## Crystals of space group P31m: band gap, mean nearest-neighbour distance and formation energy

Each row gives the calculated band gap, mean nearest-neighbour distance and formation energy of one of 10 crystals of space group P31m (r2SCAN, VASP 6.6.1). Calculations of this kind leave open whether all these crystals can be made. Some are known only on paper.

| crystal | band gap (eV) | mean nearest-neighbour distance (Å) | formation energy (eV/atom) |
|---|---|---|---|
| Cd3Te2Se | 0.90 | 2.7348 | -0.61 |
| Cd5HgSe6 | 0.77 | 2.6591 | -0.66 |
| ZnHg5Te6 | 0.00 | 2.7659 | -0.25 |
| TaNbC | 0.00 | 2.1824 | -0.64 |
| TaNb5C3N3 | 0.00 | 2.2064 | -1.00 |
| MgCd3Co2O6 | 0.00 | 2.0143 | -1.40 |
| Cd5CuO6 | 0.00 | 2.0929 | -1.05 |
| Mg3Si2GeP6 | 0.00 | 2.2832 | -0.29 |
| Mg3Si2GeAs6 | 0.00 | 2.3895 | -0.24 |
| Mg3Si2GeSb6 | 0.00 | 2.6253 | 0.02 |

Broadly, formation energy and mean nearest-neighbour distance rise together, so a higher formation energy usually means a larger mean nearest-neighbour distance. Compare Mg3Si2GeP6 and Cd5HgSe6: the formation energy is -0.29 eV/atom against -0.66 eV/atom, so higher for Mg3Si2GeP6, but the mean nearest-neighbour distance of Mg3Si2GeP6, 2.2832 Å, is smaller than the 2.6591 Å of Cd5HgSe6. In the series Mg3Si2GeP6 2.2832 Å, Mg3Si2GeAs6 2.3895 Å, Mg3Si2GeSb6 2.6253 Å, one element moves down its group and the mean nearest-neighbour distance rises at each step.